For 17 crystals of three elements, the maximum atomic spin moments were calculated with LDA in VASP 6.6.1. The results are listed in the table below. The mean atomic mass is obtained from the formula alone and is not an outcome of the calculations.

```
crystal    structure  mean atomic mass (u)  max. spin moment of an atom (μB)
GdGaO3           R3c                  55.0                              6.79
Fe4Si3Pb          R3                  64.4                              1.27
Co2Ni2Pd        I4mm                  68.3                              1.65
Co3Ni3Pt2      P-4m2                  92.9                              1.58
TiBrCl        P4/nmm                  54.4                              1.58
Co2CuAg         Pmm2                  72.3                              1.52
YMnO3       P6_3/mmc                  38.4                              3.45
Na3FeO4       Pmn2_1                  23.6                              2.05
CdCoF4        P4/mmm                  41.2                              2.62
MnCu6O8        Fm-3m                  37.6                              2.46
EuScAl8         C2/m                  41.3                              6.51
MnPdSi         P-62m                  63.1                              2.91
CoWAs         P4/nmm                 105.9                              0.17
CrPdO2          C2/m                  47.6                              2.33
MnZn6O8        Fm-3m                  38.3                              2.67
BiFeO3           R3c                  62.6                              2.18
Re2TeS3         P3m1                  99.4                              0.00
```

Sorted by maximum atomic spin moment, the crystals fall roughly into the reverse order by mean atomic mass. A larger maximum atomic spin moment usually comes with a lower mean atomic mass. GdGaO3 and Na3FeO4 run against this tendency. Although the maximum atomic spin moment of GdGaO3 is larger, 6.79 μB as against 2.05 μB, its mean atomic mass (55.0 u) is higher than that of Na3FeO4 (23.6 u). The maximum atomic spin moment ranges from 0.00 μB for Re2TeS3 to 6.79 μB for GdGaO3.